# Calculated gap between filled and empty levels, maximum shift of a host atom, outward shift of the neighbours and defect formation energy for point defects in crystals that contain tungsten

We ran PBE+D3(BJ) calculations in VASP for 11 point defects in crystals that contain tungsten, and the table shows the resulting gap between filled and empty levels, maximum shift of a host atom, outward shift of the neighbours and defect formation energy.

```
crystal     crystal structure                                                      defect  gap between filled and empty levels (eV)  max. shift of a host atom (Å)  mean outward shift of neighbours (Å)  defect formation energy (eV)
W2SeS3                   P3m1                   W vacancy (site 2 of 4), cell of 35 atoms                                      0.00                            0.1                                   0.0                           5.3
WMoTeSe3                 Imm2                                Mo vacancy, cell of 23 atoms                                      0.03                            0.5                                   0.0                           4.9
W4Se3S5                    Pm                   S vacancy (site 2 of 5), cell of 23 atoms                                      0.24                            0.0                                   0.0                           3.7
W5Se4S6                    Cm                   S vacancy (site 5 of 6), cell of 29 atoms                                      0.58                            0.1                                   0.0                           3.5
WMo2Se3S3                  Cm                   S vacancy (site 1 of 3), cell of 26 atoms                                      0.40                            0.1                                   0.0                           3.5
W3MoSe3S5                  Cm                   S vacancy (site 3 of 5), cell of 23 atoms                                      0.58                            0.1                                   0.0                           3.4
WMo3Se4S4                P3m1                   S vacancy (site 2 of 4), cell of 35 atoms                                      0.12                            0.1                                   0.0                           3.4
W4TeSe7                    Pm                  Se vacancy (site 7 of 7), cell of 23 atoms                                      0.42                            0.1                                  -0.1                           3.3
WMoS4                     R3m                   S vacancy (site 2 of 4), cell of 23 atoms                                      0.11                            0.0                                   0.0                           3.3
W2Mo2TeSe7               P3m1  W-on-Mo antisite (next to 3 Se and 3 Te), cell of 36 atoms                                      0.65                            0.0                                   0.0                           0.5
W2MoSe2S4                P3m1            Mo-on-W antisite (site 1 of 2), cell of 36 atoms                                      0.69                            0.0                                   0.0                          -0.3
```

The highest defect formation energy in this set belongs to the W vacancy in W2SeS3 (5.3 eV). The lowest belongs to the Mo-on-W antisite in W2MoSe2S4 (-0.3 eV). The gap between filled and empty levels mostly runs against the defect formation energy: when the defect formation energy is higher, the gap between filled and empty levels is usually smaller.

One exception is the S vacancy in W5Se4S6. Its defect formation energy is higher than that of the S vacancy in WMoS4 (3.5 eV against 3.3 eV), yet its gap between filled and empty levels is larger (0.58 eV against 0.11 eV). A further case is the S vacancy in WMo2Se3S3 compared with the S vacancy in WMo3Se4S4. Here the S vacancy in WMo2Se3S3 has the higher defect formation energy, 3.5 eV against 3.4 eV, and still its gap between filled and empty levels (0.40 eV) is larger than that of the S vacancy in WMo3Se4S4 (0.12 eV). For the defect energies, the defects are neutral and atoms are taken from or returned to the pure elements.